**Crystals that contain tin: product of resistivity and mean free path and volume per atom**

Here we turn to 9 crystals that contain tin, whose product of resistivity and mean free path and volume per atom were calculated with r2SCAN. All calculations were made in the unnamed code, and the table below sets out the results.

```
crystal,structure,resistivity × mean free path (×10⁻¹⁶ Ω m²),volume per atom (Å³)
SrMg2InSn,I4mm,26.762,27.9
CoSn,CsCl type,15.082,15.4
CoSn2,I4/mcm,14.029,18.0
NiAuPdSn,P3m1,12.504,18.1
MgAuSn,half-Heusler,12.121,22.3
PtSn2,Pnnm,11.222,23.3
NiAuSn4,P4/mmm,11.178,22.7
InCuSn,half-Heusler,10.333,21.3
CuAgSn2,P3m1,8.277,20.8
```

If one sorts the table by volume per atom, the product of resistivity and mean free path shows no clear pattern along the list. The largest volume per atom in the table belongs to SrMg2InSn (27.9 Å³), the smallest to CoSn (15.4 Å³).